**Lattice parameter b, band gap and lattice parameter a of crystals of space group Pmn2_1 that contain arsenic**

In this exercise we look at 6 crystals of space group Pmn2_1 that contain arsenic. For each one, the lattice parameter b, band gap and lattice parameter a were calculated with rev-vdW-DF2, using CP2K.

```json
[
  {"crystal": "RuAsP", "b (Å)": 6.11, "band gap (eV)": 0.3, "a (Å)": 2.96},
  {"crystal": "InPt2As", "b (Å)": 6.35, "band gap (eV)": 0.0, "a (Å)": 3.78},
  {"crystal": "Al2AsP", "b (Å)": 7.95, "band gap (eV)": 1.5, "a (Å)": 3.97},
  {"crystal": "Ga2AsP", "b (Å)": 7.97, "band gap (eV)": 0.6, "a (Å)": 3.98},
  {"crystal": "Ga2AsBr", "b (Å)": 6.12, "band gap (eV)": 0.7, "a (Å)": 4.04},
  {"crystal": "In2AsP", "b (Å)": 8.61, "band gap (eV)": 0.0, "a (Å)": 4.29}
]
```

There is a clear tendency here: where the lattice parameter a is larger, the lattice parameter b is usually larger too. An exception appears with Ga2AsBr and Al2AsP. Although Ga2AsBr has the larger lattice parameter a (4.04 Å against 3.97 Å), its lattice parameter b of 6.12 Å is smaller than the 7.95 Å of Al2AsP. Of all the crystals listed, In2AsP has the largest lattice parameter b, 8.61 Å, while RuAsP has the smallest, 6.11 Å. Now follow one element down its group in the periodic table: Al2AsP 7.95 Å, Ga2AsP 7.97 Å, In2AsP 8.61 Å. The lattice parameter b rises at each step.